Crystals of four elements compared by minimum direct gaps

Using GPAW at the HSE06@PBE level, we computed the minimum direct gaps of 8 crystals of four elements. The table collects these results. Keep in mind that the geometries come from a PBEsol relaxation carried out beforehand. No calculation is behind the mean atomic mass. The formula of each crystal determines it.

| crystal | minimum direct gap (eV) | mean atomic mass (u) |
|---|---|---|
| Li2AlGaO4 (C2/m) | 6.8 | 21.82 |
| Li2TaNbO6 (Amm2) | 5.5 | 38.37 |
| SnPbB2O6 (R-3) | 5.4 | 44.35 |
| K2TaNbO6 (Amm2) | 5.9 | 44.80 |
| Mg3Zn3W2N8 (Pm) | 4.5 | 46.80 |
| Cs4HfSnCl12 (R-3m) | 4.3 | 69.68 |
| CsTeCN (Pnma) | 4.0 | 71.63 |
| ZnHgSnS4 (I-4) | 2.2 | 73.27 |

Of the crystals in the table, Li2AlGaO4 has the largest minimum direct gap, 6.8 eV, and ZnHgSnS4 has the smallest, 2.2 eV. In most cases, the crystal with the higher mean atomic mass has the smaller minimum direct gap. A counterexample is found in K2TaNbO6 and Li2TaNbO6: 44.80 u against 38.37 u in mean atomic mass, so K2TaNbO6 has the higher mean atomic mass, but 5.9 eV against 5.5 eV in minimum direct gap, so its minimum direct gap is larger. If we take only the 4 crystals that contain oxygen, we find a mean minimum direct gap of 5.9 eV, compared with 3.8 eV for all others.